## Defect formation energy and maximum shift of a host atom of point defects in crystals that contain tantalum

Calculated values of defect formation energy and maximum shift of a host atom are given for 12 point defects in crystals that contain tantalum. The calculations used PBEsol in VASP 6.6.1.

| crystal | crystal structure | defect | defect formation energy (eV) | max. shift of a host atom (Å) |
|---|---|---|---|---|
| TaWN2 | P-6m2 | W-on-Ta antisite, −1.2% biaxial strain in the (0001) plane, cell of 36 atoms | 1.905 | 0.0 |
| TiTaB4 | P6/mmm | Ti vacancy, cell of 23 atoms | 3.958 | 0.0 |
| TaNb3P4 | C2 | Nb vacancy (site 2 of 2), cell of 31 atoms | 4.925 | 0.1 |
| TiTaC2 | R-3m | Ti vacancy, cell of 27 atoms | 6.767 | 0.1 |
| TaCrMo2N4 | P-6m2 | Ta vacancy, cell of 31 atoms | 3.247 | 0.1 |
| K2TaNbO6 | Fm-3m | O vacancy, cell of 29 atoms | 5.812 | 0.1 |
| TiTa3C4 | Cmmm | Ta vacancy (site 1 of 2), cell of 31 atoms | 5.266 | 0.1 |
| BaTaO3 | cubic perovskite | Ta vacancy, cell of 34 atoms | 1.200 | 0.2 |
| TaSiC2 | P3m1 | C vacancy (site 6 of 6), cell of 35 atoms | 1.494 | 0.4 |
| LiTa2AgO6 | R3 | Ta-on-Ag antisite, cell of 40 atoms | −0.167 | 0.4 |
| TiTaWN3 | P3m1 | O interstitial, cell of 25 atoms | 3.364 | 0.7 |
| KLiTa2O6 | R3 | O vacancy (3-fold site), cell of 29 atoms | 6.033 | 0.8 |

Of all the entries, the Ti vacancy in TiTaC2 has the highest defect formation energy, at 6.767 eV. The lowest defect formation energy, −0.167 eV, is found for the Ta-on-Ag antisite in LiTa2AgO6. The data show no evident relation between the defect formation energy and the maximum shift of a host atom.

Only neutral defects are considered, with atoms exchanged with the pure elements.